This entry lists 15 crystals that contain silicon together with their densities of states near the Fermi level, which I obtained from revPBE calculations in SIESTA 5.4.2. The geometries come from an earlier relaxation with PBEsol. I did not calculate the mean atomic mass. It comes from the chemical formula alone.

| crystal | structure | mean atomic mass (u) | DOS within 0.2 eV of the Fermi level (states/eV per atom) |
|---|---|---|---|
| Ni2Si | P6_3/mmc | 48.5 | 0.56 |
| ZrPtSi2 | Pmc2_1 | 85.6 | 0.50 |
| W2SiGe3 | Cm | 102.3 | 0.50 |
| CoNiSiGe | P2_1 | 54.6 | 0.45 |
| CoPdSi2 | P2_1 | 55.4 | 0.42 |
| HfTaSi2 | Pmmn | 103.9 | 0.41 |
| NbSi2 | P6_422 | 49.7 | 0.39 |
| MgScPtSi | P6_3mc | 73.1 | 0.29 |
| NiPt3Si4 | Pm | 94.5 | 0.26 |
| NiPdSi | Amm2 | 64.4 | 0.26 |
| Pt2SiGe | P2_1/m | 122.7 | 0.24 |
| CoNiSi4 | P4/mmm | 38.3 | 0.19 |
| Si3Ge | Cc | 39.2 | 0.10 |
| SiGe3Pb2 | Cm | 110.1 | 0.09 |
| Si4GeC | Imm2 | 32.8 | 0.03 |

Knowing the mean atomic mass of a crystal in this table tells me little about its density of states near the Fermi level. The highest density of states near the Fermi level here belongs to Ni2Si, at 0.56 states/eV per atom. At the other end is Si4GeC, with 0.03 states/eV per atom.